## Computed values of band gaps for crystals of space group C2/m

The table lists the band gaps of 10 crystals of space group C2/m, calculated with LDA in CP2K 2026.2. These calculations used structures relaxed in advance with r2SCAN. The mean atomic mass is determined by the formula and requires no calculation.

```
crystal    mean atomic mass (u)  band gap (eV)
Na2Cu4S3                  44.04            0.0
Si4Sn                     46.21            0.3
Mg2Bi2O7                  52.60            0.5
Mg2As2O7                  28.22            3.3
MoAs2                     81.93            0.0
Zr4CuAg                   89.39            0.0
Si7Ge                     33.65            0.5
Mg2P2O7                   20.23            5.4
Mg2Sb2O7                  36.74            2.1
CoNi4Si10                 38.30            0.0
```

- Crystals with a higher mean atomic mass generally have a smaller band gap.
- Mg2Bi2O7 departs from this tendency: its mean atomic mass is higher than that of CoNi4Si10 (52.60 u against 38.30 u), yet its band gap is larger (0.5 eV against 0.0 eV).
- The mean band gap is 2.8 eV for the 4 crystals that contain oxygen and 0.1 eV for the rest.
- The band gap decreases at every step of the series Mg2P2O7 5.4 eV, Mg2As2O7 3.3 eV, Mg2Sb2O7 2.1 eV, Mg2Bi2O7 0.5 eV, where a single element moves down its group.